For 8 crystals of space group P3m1, the elastic constant C12 and volume per atom below were calculated with LDA using CP2K.

```json
[
  {"crystal": "ZnPbTe2", "C12 (GPa)": 24.1, "volume per atom (Å³)": 33.89},
  {"crystal": "Al2GaSb2P", "C12 (GPa)": 38.9, "volume per atom (Å³)": 25.24},
  {"crystal": "MgZnSe2", "C12 (GPa)": 45.8, "volume per atom (Å³)": 23.79},
  {"crystal": "Zn2CdSe3", "C12 (GPa)": 46.2, "volume per atom (Å³)": 23.62},
  {"crystal": "Zn2Hg2SeS3", "C12 (GPa)": 52.9, "volume per atom (Å³)": 22.30},
  {"crystal": "Si5Pb", "C12 (GPa)": 53.0, "volume per atom (Å³)": 21.95},
  {"crystal": "CdZnS2", "C12 (GPa)": 55.0, "volume per atom (Å³)": 21.41},
  {"crystal": "InAlN2", "C12 (GPa)": 111.3, "volume per atom (Å³)": 12.66}
]
```

The highest elastic constant C12 belongs to InAlN2 (111.3 GPa), the lowest elastic constant C12 to ZnPbTe2 (24.1 GPa). Sorted by elastic constant C12, the crystals stand in exactly the reverse order of that by volume per atom.